We calculated the minimum direct gap, volume per atom and effective electron mass of 10 crystals that contain titanium with PBEsol, using Quantum ESPRESSO, and collected the results in the table.

| crystal | minimum direct gap (eV) | volume per atom (Å³) | electron mass (mₑ) |
|---|---|---|---|
| Y2TiPbO6 (R32) | 1.7 | 14.6 | 2.3 |
| Ti4NiPt3Ge4 (R3m) | 1.2 | 16.6 | 2.1 |
| Hf2TiSiO8 (I-4m2) | 3.8 | 11.4 | 1.7 |
| Ti2SnPb3O9 (Cm) | 2.6 | 12.8 | 1.3 |
| Ti2SeN2 (Cmc2_1) | 0.9 | 18.2 | 0.9 |
| CaTiSnPbO6 (F-43m) | 3.2 | 12.5 | 0.7 |
| Sr3HfTiO7 (I4mm) | 2.1 | 13.7 | 0.7 |
| SrTi2GeO6 (P4/mmm) | 2.2 | 11.5 | 0.6 |
| TiGe2SnO6 (P4mm) | 2.4 | 12.9 | 0.5 |
| Mg2ZrTiO6 (I4/m) | 2.6 | 11.3 | 0.4 |

Where the minimum direct gap is larger, the volume per atom is usually smaller. SrTi2GeO6 and Ti2SnPb3O9 break the rule: Ti2SnPb3O9 has a larger minimum direct gap (2.6 eV against 2.2 eV) and still a larger volume per atom (12.8 Å³ against 11.5 Å³). Ti2SeN2 has the largest volume per atom, 18.2 Å³, and Mg2ZrTiO6 the smallest, 11.3 Å³.